**Films with (10-10) faces and their calculated ionisation energy, band gap and electron affinity**

This table reports calculated ionisation energy, band gap and electron affinity for 9 films with (10-10) faces. The calculations were made with HSE06 in the unnamed plane-wave code. All structures had first been relaxed using PBEsol.

```
crystal,crystal structure,film,ionisation energy (eV),band gap (eV),electron affinity (eV)
SiC(10-10),wurtzite,"10.7 Å, H-capped",5.552,3.686,1.87
CrF3(10-10),R-3c,7.1 Å,8.449,3.244,5.21
Al4As3N(10-10),–,"14 Å, N at the surface",5.137,1.628,3.51
Al2Ga3InSb6(10-10),P31m,13.1 Å,5.090,1.274,3.82
ScInN2(10-10),R-3m,3.8 Å,4.818,1.240,3.58
CdO(10-10),wurtzite,15.7 Å,6.370,1.175,5.20
In6PN5(10-10),P31m,16.4 Å,5.429,1.010,4.42
Sc2InN3(10-10),P-3m1,14.0 Å,4.007,0.830,3.18
Sr3P2(10-10),P-3m1,8.8 Å,3.657,0.306,3.35
```

- The band gap ranges from 0.306 eV for Sr3P2(10-10) to 3.686 eV for SiC(10-10).
- A higher ionisation energy usually goes together with a larger band gap in this table.
- The tendency does not hold for CdO(10-10) and Al4As3N(10-10). The ionisation energy is 6.370 eV for CdO(10-10) and 5.137 eV for Al4As3N(10-10), so it is higher for CdO(10-10), whereas the band gap of CdO(10-10) (1.175 eV) is smaller than that of Al4As3N(10-10) (1.628 eV).
- In6PN5(10-10) and Al2Ga3InSb6(10-10) form another exception. In my results the ionisation energy of In6PN5(10-10) is 5.429 eV and that of Al2Ga3InSb6(10-10) is 5.090 eV, making it the higher ionisation energy of the two. The band gap of In6PN5(10-10), however, is 1.010 eV, which is smaller than the 1.274 eV found for Al2Ga3InSb6(10-10).